**Calculated values of Young's modulus and formation energy across crystals that contain indium**

What follows is a table of Young's modulus and formation energy for 10 crystals that contain indium, computed with SevenNet at the SevenNet-0 level. The column with the mean atomic mass is taken from the formula of each crystal rather than from the calculations.

\begin{tabular}{lrrr}
\hline
crystal & Young's modulus (GPa) & formation energy (eV/atom) & mean atomic mass (u) \\
\hline
Sc6InN7 (R-3m) & 234.3 & -1.64 & 34.5 \\
Al3In5O12 (P1) & 177.0 & -2.05 & 42.4 \\
MgZnIn4O8 (F-43m) & 129.4 & -1.73 & 48.4 \\
Sc2Al3InCd3O12 (Cm) & 102.5 & -2.36 & 38.8 \\
ScInCdO4 (R3m) & 94.1 & -2.10 & 48.0 \\
Al3InSn2O8 (Cm) & 78.2 & -2.16 & 40.1 \\
Al2In3AsP4 (Cm) & 75.9 & -0.37 & 59.7 \\
LiMn6In3Sb3 (P-6m2) & 60.9 & 0.02 & 80.5 \\
Ga3In3Sb3As2P (Pm) & 42.9 & -0.18 & 91.6 \\
InAu2Pd (I-4m2) & 37.5 & -0.29 & 153.8 \\
\hline
\end{tabular}

Of all entries, LiMn6In3Sb3 has the highest formation energy, at 0.02 eV/atom, while Sc2Al3InCd3O12 has the lowest formation energy, at −2.36 eV/atom. In general, the formation energy follows the mean atomic mass: where the mean atomic mass is higher, the formation energy is usually higher too. Set against Sc6InN7, ScInCdO4 breaks the pattern: with 48.0 u its mean atomic mass is higher than the 34.5 u of Sc6InN7, but with −2.10 eV/atom its formation energy is lower than the −1.64 eV/atom of Sc6InN7. The same kind of departure appears when InAu2Pd is compared with LiMn6In3Sb3. The mean atomic mass of InAu2Pd is higher, at 153.8 u versus 80.5 u, while its formation energy is lower, at −0.29 eV/atom versus 0.02 eV/atom. Averaged over the 5 crystals that contain oxygen, the formation energy is −2.08 eV/atom. For the remaining crystals the mean is −0.49 eV/atom.